A comparison of mean nearest-neighbour distance and density in crystals that contain tungsten

The table gives calculated values of the mean nearest-neighbour distance and density for 9 crystals that contain tungsten. The calculations were done in Quantum ESPRESSO 7.5 with vdW-DF3-opt2. The mean atomic mass in the table is not a result of the calculations. It follows directly from the formula of each crystal.

| crystal | mean atomic mass (u) | mean nearest-neighbour distance (Å) | density (g/cm³) |
|---|---|---|---|
| NbW (Cmmm) | 138 | 2.7815 | 13.826 |
| WS2 (P6_3/mmc) | 83 | 2.4155 | 7.684 |
| AlWS4 (Cmmm) | 57 | 2.3586 | 4.963 |
| GaWS4 (C2/m) | 64 | 2.3446 | 5.665 |
| AlGaW2S8 (Cm) | 60 | 2.3345 | 5.406 |
| AlWS4 (C2/m) | 57 | 2.3333 | 5.163 |
| W2N3 (P6_3/mmc) | 82 | 2.0571 | 12.177 |
| AlWO4 (Cmmm) | 46 | 1.9056 | 7.555 |
| WO3 (P4/nmm) | 58 | 1.8311 | 6.861 |

On the whole, the density tends to be higher where the mean atomic mass is higher. AlGaW2S8 and AlWO4 go against this tendency. AlGaW2S8 has the higher mean atomic mass of the two (60 u against 46 u), but its density (5.406 g/cm³) is lower than that of AlWO4 (7.555 g/cm³). AlGaW2S8 is less dense than AlWO4 even though its atoms are heavier on average. This follows from the extra room its atoms take up, 18.45 Å³ per atom against 10.07 Å³, since density is mean atomic mass over volume per atom. WS2 and W2N3 are almost equal in mean atomic mass, at 83 u and 82 u, yet they differ clearly in density, which is 7.684 g/cm³ for WS2 and 12.177 g/cm³ for W2N3.